Crystals that contain phosphorus: mean nearest-neighbour distance and band gap

Each of the 10 crystals that contain phosphorus in the table was calculated with rSCAN in VASP, and the columns give the mean nearest-neighbour distance and band gap that came out.

```
crystal	structure	mean nearest-neighbour distance (Å)	band gap (eV)
AlGaPN	Pmm2	2.0643	0.00
AlAsPN	Pmm2	2.0807	0.00
NiP2	Pa-3	2.2014	0.00
PtP2	Pa-3	2.2514	1.28
Ag6SbPS6	R3	2.3552	1.26
GaAlP2	Pmc2_1	2.3593	1.70
In7As2P3N2	Imm2	2.4281	0.00
Al3InSbP3	Pmm2	2.4466	1.18
Al4As3P	Pm-3m	2.5996	0.00
LiCdP	half-Heusler	2.6384	1.10
```

For the 3 crystals that contain nitrogen, the band gap averages 0.00 eV, compared with 0.93 eV for all the others. In this table the band gap and the mean nearest-neighbour distance show no clear relation to each other.

Not all of these crystals need be possible to make. Calculations like these cannot settle that, and some of the structures exist only on paper.